Calculated values (WC, GPAW 26.7.0) of the lattice parameter c and mean nearest-neighbour distance are listed for 8 crystals of space group R-3m that contain selenium. The mean atomic mass follows directly from the formula and was not calculated.

```
crystal,c (Å),mean nearest-neighbour distance (Å),mean atomic mass (u)
Ni2SeS,16.34,2.347,57
Cd2SeS,19.13,2.739,84
TlBiSe2,22.10,3.010,143
Zn2SeS,17.95,2.554,60
NaGaSe2,20.89,2.705,63
Mg2SeS,18.44,2.644,40
GaHgSe2,19.82,2.725,107
MgSe2,14.71,2.501,61
```

Mean nearest-neighbour distance: maximum 3.010 Å (TlBiSe2), minimum 2.347 Å (Ni2SeS). In most cases, the crystal with the larger lattice parameter c also has the larger mean nearest-neighbour distance. An exception: the lattice parameter c of NaGaSe2 is larger than that of Cd2SeS (20.89 Å against 19.13 Å), but its mean nearest-neighbour distance is smaller (2.705 Å against 2.739 Å).